The following table gives the mean nearest-neighbour distance and minimum direct gap of 9 crystals of three elements, as calculated with PBE in GPAW.

| crystal | mean nearest-neighbour distance (Å) | minimum direct gap (eV) |
|---|---|---|
| LuAlN2 (P4/mmm) | 2.258 | 0.414 |
| Ca5As3H (P6_3/mcm) | 2.851 | 0.569 |
| NbCoPb (half-Heusler) | 2.621 | 1.301 |
| MgZn2O3 (P6_3mc) | 1.997 | 1.340 |
| ZnPbTe2 (P3m1) | 2.793 | 1.359 |
| SrMoO4 (I4_1/a) | 1.918 | 3.640 |
| CaHCl (P6_3/mmc) | 2.485 | 3.718 |
| NaAlO2 (Pna2_1) | 1.923 | 3.866 |
| Na3Li2Cl5 (C2/m) | 2.675 | 5.322 |

No clear relation between the minimum direct gap and the mean nearest-neighbour distance was evident in this table.